Here we compare 11 films with (110) faces that contain chlorine. For each, the table gives the band gap, surface energy and mean nearest-neighbour distance. These were calculated with r2SCAN, using VASP.

| crystal | crystal structure | film | band gap (eV) | surface energy (J/m²) | mean nearest-neighbour distance (Å) |
|---|---|---|---|---|---|
| LiCl(110) | rock salt | 3.6 Å | 6.0 | 0.3 | 2.293 |
| Na3BrCl2(110) | I4/mmm | 5.7 Å | 5.6 | 0.2 | 2.776 |
| SrCl2(110) | fluorite | 12.2 Å | 5.3 | 0.3 | 2.965 |
| CaBrCl(110) | P2/m | 10.6 Å | 5.2 | 0.3 | 2.753 |
| CsCl(110) | CsCl type | 14.1 Å | 5.2 | 0.2 | 3.554 |
| Rb2ICl(110) | P4/mmm | 5.8 Å | 4.5 | 0.1 | 3.391 |
| Cs2SnCl6(110) | Fm-3m | 7.3 Å | 3.5 | 0.1 | 2.697 |
| CsTlICl(110) | P4mm | 10.3 Å | 3.3 | 0.1 | 3.184 |
| TlCl(110) | rock salt | 11.2 Å | 2.4 | 0.2 | 3.102 |
| CuCl(110) | zinc blende | 5.6 Å | 1.8 | 0.0 | 2.252 |
| Cs2WCl6(110) | Fm-3m | 7.2 Å | 0.0 | 0.1 | 2.635 |

Crystals with a higher surface energy mostly have a larger band gap as well. This is a tendency, not a strict rule. An exception appears with TlCl(110) and Rb2ICl(110). Of the two, TlCl(110) has the higher surface energy: 0.2 J/m² versus 0.1 J/m². Its band gap, however, is smaller: 2.4 eV versus 4.5 eV. The range of the band gap runs from 0.0 eV for Cs2WCl6(110) to 6.0 eV for LiCl(110).